The table below gives the surface energy and mean nearest-neighbour distance of 9 films with (010) faces, calculated with PET-OMAD-S+D3(BJ) in UPET.

| crystal | crystal structure | film | surface energy (J/m²) | mean nearest-neighbour distance (Å) |
|---|---|---|---|---|
| Si2N2O(010) | Cmc2_1 | 5.5 Å | 2.381 | 1.64 |
| ZnGeN2(010) | P2_1/c | 6.4 Å | 1.714 | 1.84 |
| AlGa2As3(010) | Imm2 | 12.1 Å | 0.918 | 2.42 |
| Al2Ga4Sb3As3(010) | Cm | 18.8 Å | 0.816 | 2.48 |
| CdSb(010) | Pbca | 12.2 Å | 0.704 | 2.75 |
| Zn5TeSeS3(010) | Imm2 | 7.9 Å | 0.666 | 2.32 |
| ZnCd3Se4(010) | Cm | 8.4 Å | 0.521 | 2.49 |
| ZnCd3HgTe5(010) | Cm | 6.8 Å | 0.483 | 2.69 |
| Cs2HfS3(010) | P2_1/m | 7.7 Å | 0.445 | 2.67 |

There is a general tendency for a higher surface energy to be accompanied by a smaller mean nearest-neighbour distance. Compare Al2Ga4Sb3As3(010) with Zn5TeSeS3(010): the surface energy is 0.816 J/m² for Al2Ga4Sb3As3(010) and 0.666 J/m² for Zn5TeSeS3(010), so higher for Al2Ga4Sb3As3(010), whereas the mean nearest-neighbour distance of Al2Ga4Sb3As3(010), 2.48 Å, is larger than that of Zn5TeSeS3(010), 2.32 Å. The mean nearest-neighbour distance ranges from 1.64 Å for Si2N2O(010) to 2.75 Å for CdSb(010).